## Substitution energy and density of states near the Fermi level of cobalt-doped crystals

Calculations with PBEsol in Quantum ESPRESSO 7.5 gave the substitution energy and density of states near the Fermi level listed here for 6 cobalt-doped crystals.

| crystal | crystal structure | defect | substitution energy (eV) | DOS within 0.4 eV of the Fermi level (states/eV per atom) |
|---|---|---|---|---|
| Ti3Ir | Pm-3n | Co-doped, cell of 32 atoms | 1.8 | 1.3 |
| Ru | fcc | Co-doped, cell of 27 atoms | 0.3 | 1.0 |
| NiTe | NiAs type | Co-doped, +0.5% biaxial strain in the (0001) plane, cell of 32 atoms | 0.3 | 0.7 |
| TaAlNiAg | F-43m | Co-doped, cell of 32 atoms | 0.0 | 0.5 |
| NiAs2 | Pnnm | Co-doped, cell of 24 atoms | -0.2 | 0.3 |
| Si3C | P-4m2 | Co-doped, cell of 32 atoms | -0.9 | 0.2 |

The substitution energy is highest for Co-doped Ti3Ir (1.8 eV) and lowest for Co-doped Si3C (-0.9 eV). The density of states near the Fermi level and the substitution energy tend to rise together: a higher density of states near the Fermi level usually goes with a higher substitution energy.

The defects are in the neutral charge state, and their energies are given for exchange of atoms with the pure elements.